# Table of computed bulk modulus, density of states near the Fermi level and formation energy for crystals that contain scandium

Calculations with rev-vdW-DF2 in CP2K provided the bulk modulus, density of states near the Fermi level and formation energy of the 8 crystals that contain scandium collected in the following table.

```json
[
  {"crystal": "ScNbN2Cl2 (P-6m2)", "bulk modulus (GPa)": 57.4, "DOS within 0.2 eV of the Fermi level (states/eV per atom)": 0.7, "formation energy (eV/atom)": -1.15},
  {"crystal": "ScCd (CsCl type)", "bulk modulus (GPa)": 70.7, "DOS within 0.2 eV of the Fermi level (states/eV per atom)": 1.1, "formation energy (eV/atom)": -0.31},
  {"crystal": "ScN (rock salt)", "bulk modulus (GPa)": 205.4, "DOS within 0.2 eV of the Fermi level (states/eV per atom)": 0.0, "formation energy (eV/atom)": -2.22},
  {"crystal": "ScAl (CsCl type)", "bulk modulus (GPa)": 76.6, "DOS within 0.2 eV of the Fermi level (states/eV per atom)": 0.4, "formation energy (eV/atom)": -0.47},
  {"crystal": "ScAg (CsCl type)", "bulk modulus (GPa)": 85.7, "DOS within 0.2 eV of the Fermi level (states/eV per atom)": 0.8, "formation energy (eV/atom)": -0.29},
  {"crystal": "ScB2 (P6/mmm)", "bulk modulus (GPa)": 192.3, "DOS within 0.2 eV of the Fermi level (states/eV per atom)": 0.3, "formation energy (eV/atom)": -0.90},
  {"crystal": "ScNbBr2N2 (P-6m2)", "bulk modulus (GPa)": 56.6, "DOS within 0.2 eV of the Fermi level (states/eV per atom)": 0.8, "formation energy (eV/atom)": -0.96},
  {"crystal": "Sc3InC (Pm-3m)", "bulk modulus (GPa)": 101.7, "DOS within 0.2 eV of the Fermi level (states/eV per atom)": 0.1, "formation energy (eV/atom)": -0.75}
]
```

The highest bulk modulus in the table belongs to ScN, with 205.4 GPa. The lowest bulk modulus is that of ScNbBr2N2, with 56.6 GPa. In general, the bulk modulus tends to be lower where the density of states near the Fermi level is higher. One deviation concerns ScCd and ScNbBr2N2. The density of states near the Fermi level is higher for ScCd, at 1.1 states/eV per atom against 0.8 states/eV per atom, but the bulk modulus of ScCd, 70.7 GPa, is higher than that of ScNbBr2N2, 56.6 GPa.